# Crystals that contain magnesium: shear modulus and volume per atom

For 12 crystals that contain magnesium, shear modulus and volume per atom were computed with VASP at the PBEsol level and are collected below.

```
crystal     structure  shear modulus (GPa)  volume per atom (Å³)
MgAlGaO4         Imma                 88.3                 9.983
Mg3Se2S        Cmc2_1                 15.6                24.865
Mg4Se3S         P-43m                 15.8                25.197
Rb2MgC2O6        R-3m                 24.7                13.032
MgIn2GeN4         I-4                 68.4                13.495
Mg4H3F5          Imm2                 42.7                10.652
Mg3SiGe2N6       P31m                 75.2                11.584
Mg4TeSe3         P3m1                 13.4                27.824
MgZn3Se4        P-4m2                 23.9                23.302
Mg3CdSeS3        P3m1                 17.0                23.943
MgCuPdSn        F-43m                 31.0                16.114
MgH4Cl2O2        C2/m                 10.2                12.395
```

A larger volume per atom mostly goes with a lower shear modulus, though not in every case. For MgZn3Se4 and MgH4Cl2O2, the trend is reversed: 23.302 Å³ against 12.395 Å³ in volume per atom, but 23.9 GPa against 10.2 GPa in shear modulus, so the shear modulus of MgZn3Se4 is higher. With 88.3 GPa, the shear modulus of MgAlGaO4 is the highest in the set. At the other end, MgH4Cl2O2 has 10.2 GPa. A mean shear modulus of 17.1 GPa is found for the 5 crystals that contain selenium. The remaining crystals average 48.6 GPa.